## Results for crystals that contain germanium: bulk modulus, density, Young's modulus and longitudinal speed of sound

For 14 crystals that contain germanium, the bulk modulus, density, Young's modulus and longitudinal speed of sound were calculated with PBEsol, using the unnamed code, and are collected in the following table.

\begin{tabular}{lrrrr}
\hline
crystal & bulk modulus (GPa) & density (g/cm³) & Young's modulus (GPa) & longitudinal speed of sound (km/s) \\
\hline
Ta2SiGe (Pmmm) & 184.48 & 12.1 & 210 & 4.9 \\
TiMnIrGe (F-43m) & 243.80 & 11.7 & 282 & 5.8 \\
VMoGe4 (Cmme) & 164.07 & 8.3 & 306 & 6.4 \\
BaPdSiGe2 (I4mm) & 84.36 & 6.8 & 114 & 4.6 \\
GeSn2Te4 (C2/m) & 36.25 & 6.5 & 38 & 2.9 \\
V2Mo2Si7Ge (Cm) & 197.00 & 5.9 & 369 & 8.2 \\
GeC (wurtzite) & 185.91 & 5.9 & 361 & 8.1 \\
LaAlGe (I4\_1md) & 78.82 & 5.8 & 129 & 5.1 \\
BeCu2GeTeSe3 (P1) & 69.34 & 5.6 & 85 & 4.5 \\
ZrGeO4 (I4\_1/amd) & 205.13 & 5.4 & 223 & 7.7 \\
Mg2GeSnN4 (Pc) & 138.89 & 4.8 & 180 & 7.0 \\
Si7Ge4Pb (Cm) & 75.61 & 4.3 & 115 & 5.6 \\
Ca3GeN (Pm-3m) & 60.18 & 3.2 & 100 & 6.0 \\
Ti3GeN4O2 (P1) & 90.81 & 3.2 & 83 & 6.4 \\
\hline
\end{tabular}

- The highest longitudinal speed of sound in the table is found for V2Mo2Si7Ge (8.2 km/s), and the lowest for GeSn2Te4 (2.9 km/s).
- A tendency can be seen for the Young's modulus to be higher where the longitudinal speed of sound is higher.
- An exception is seen with Ti3GeN4O2 and Ta2SiGe: Ti3GeN4O2 has the higher longitudinal speed of sound (6.4 km/s against 4.9 km/s), yet its Young's modulus (83 GPa) is lower than that of Ta2SiGe (210 GPa).